Table of Fermi velocity and degree of spin polarisation near the Fermi level for crystals that contain nitrogen

This table covers 9 crystals that contain nitrogen. Its columns hold the Fermi velocity and degree of spin polarisation near the Fermi level, which we obtain from LDA calculations in SIESTA 5.4.2. PBEsol supplies the relaxed structures on which these calculations rest.

| crystal | structure | mean Fermi velocity (×10⁵ m/s) | degree of spin polarisation (%) |
|---|---|---|---|
| CrMoN2 | R-3m | 3.442 | 39 |
| HfFeNO | R3m | 1.932 | 100 |
| TiCrN2 | P4/mmm | 4.270 | 21 |
| HfCrNO | R3m | 2.507 | 94 |
| NbCrN2 | R-3m | 4.925 | 1 |
| HfCrN2 | P-6m2 | 2.690 | 35 |
| ZrCrCN | R3m | 2.797 | 51 |
| TaCrN2 | R-3m | 5.361 | 5 |
| TaCrN2 | Cm | 3.105 | 35 |

TaCrN2 (R-3m) has the highest Fermi velocity in the table, 5.361 ×10⁵ m/s, and HfFeNO has the lowest Fermi velocity, 1.932 ×10⁵ m/s. Crystals with a higher Fermi velocity mostly have a lower degree of spin polarisation near the Fermi level.

CrMoN2 and HfCrN2 break the tendency. The Fermi velocity is higher for CrMoN2 (3.442 ×10⁵ m/s, against 2.690 ×10⁵ m/s), while the degree of spin polarisation near the Fermi level is higher for CrMoN2 (39 %, against 35 %). Splitting the table, we find a mean Fermi velocity of 2.376 ×10⁵ m/s among the 3 crystals that contain hafnium and 3.983 ×10⁵ m/s among the remaining ones. Such calculations say nothing about whether each crystal can be made. Some of the crystals listed exist only on paper.